### Results for films that contain vanadium: net spin moment per atom and surface energy

For 7 films that contain vanadium, net spin moment per atom and surface energy were calculated with PBEsol in CP2K and are tabulated below.

\begin{tabular}{lrrrr}
\hline
crystal & crystal structure & film & net moment per atom (μB) & surface energy (J/m²) \\
\hline
NbVO4(100) & P-42\_1m & 4.7 Å & 0.333 & 1.09 \\
VSi2(0001) & P6\_422 & 6.3 Å & 0.300 & 2.39 \\
VO2(100) & rutile & 4.6 Å & 0.333 & 0.88 \\
NbVN2(100) & Imm2 & 7.1 Å & 0.193 & 3.21 \\
V2C(11-20) & CdI2 type & 7.2 Å & 0.171 & 3.74 \\
VW2Si6(010) & Immm & 3.9 Å & 0.154 & 2.60 \\
TaVN(100) & P4/nmm & 6.1 Å & 0.128 & 3.36 \\
\hline
\end{tabular}

Of all entries, V2C(11-20) has the highest surface energy, at 3.74 J/m², and VO2(100) the lowest, at 0.88 J/m². A higher surface energy mostly goes with a smaller net spin moment per atom. One case against the tendency is NbVN2(100) versus VW2Si6(010): surface energy 3.21 J/m² against 2.60 J/m², but net spin moment per atom 0.193 μB against 0.154 μB, so the net spin moment per atom of NbVN2(100) is larger.